Listed are 14 crystals with the cubic perovskite structure and their lattice parameter a and density. The calculations used PBE and were carried out in VASP. The mean atomic mass comes from the formula alone, not from the calculations.

```
crystal,a (Å),mean atomic mass (u),density (g/cm³)
LiCrF3,4.089,23,2.8
LiMnCl3,4.992,34,2.2
CaScSi3,4.995,34,2.3
KSbF3,4.670,44,3.5
TiAsS3,4.684,44,3.5
KRuP3,4.917,47,3.3
ZrFeS3,4.408,49,4.7
AuBCl3,5.036,63,4.1
CaDyAs3,5.196,85,5.1
PrYSe3,5.400,93,4.9
ZrCrSb3,5.526,102,5.0
PdWSe3,4.918,105,7.4
InMoTe3,5.380,119,6.3
HfBiBr3,5.305,125,7.0
```

As a rule here, the lattice parameter a is larger in crystals whose mean atomic mass is higher. Not every crystal fits. ZrFeS3 has the higher mean atomic mass (49 u, against 34 u for LiMnCl3) but the smaller lattice parameter a (4.408 Å, against 4.992 Å).